## Table of gap between filled and empty levels, maximum shift of a host atom and defect formation energy for point defects in crystals that contain cadmium

For 7 point defects in crystals that contain cadmium we calculated the gap between filled and empty levels, maximum shift of a host atom and defect formation energy with rev-vdW-DF2, using VASP, and the results are collected in the following table.

| crystal | crystal structure | defect | gap between filled and empty levels (eV) | max. shift of a host atom (Å) | defect formation energy (eV) |
|---|---|---|---|---|---|
| Zn3CdCl8 | R-3m | Cd-on-Zn antisite, cell of 24 atoms | 3.7 | 0.14 | 0.127 |
| CdPbBr4 | P2/m | Cd-on-Pb antisite, cell of 24 atoms | 2.5 | 0.22 | 0.152 |
| CdH2O2 | P-3m1 | O vacancy, cell of 29 atoms | 2.4 | 1.18 | 3.490 |
| CdPbSe2 | P3m1 | Cd-on-Pb antisite (site 2 of 2), cell of 32 atoms | 0.8 | 0.36 | 0.452 |
| CdPbSeS | R3m | S interstitial, cell of 29 atoms | 0.7 | 0.72 | 0.968 |
| Mg2CdSnO4 | Pm | O vacancy (next to 1 Cd, 1 Mg and 2 Sn), cell of 31 atoms | 0.5 | 0.48 | 3.311 |
| Al2CdSnO6 | P-3m1 | Li interstitial, cell of 31 atoms | 0.0 | 2.23 | -2.616 |

Of the crystals in the table, the Cd-on-Zn antisite in Zn3CdCl8 has the largest gap between filled and empty levels, at 3.7 eV, and the Li interstitial in Al2CdSnO6 has the smallest gap between filled and empty levels, at 0.0 eV. Crystals with a larger gap between filled and empty levels mostly have a smaller maximum shift of a host atom. The O vacancy in CdH2O2 and the O vacancy in Mg2CdSnO4 go against this. Although the O vacancy in CdH2O2 has the larger gap between filled and empty levels of the two, 2.4 eV against 0.5 eV, its maximum shift of a host atom is larger, 1.18 Å against 0.48 Å. The defect energies are for neutral defects, with atoms exchanged with the pure elements.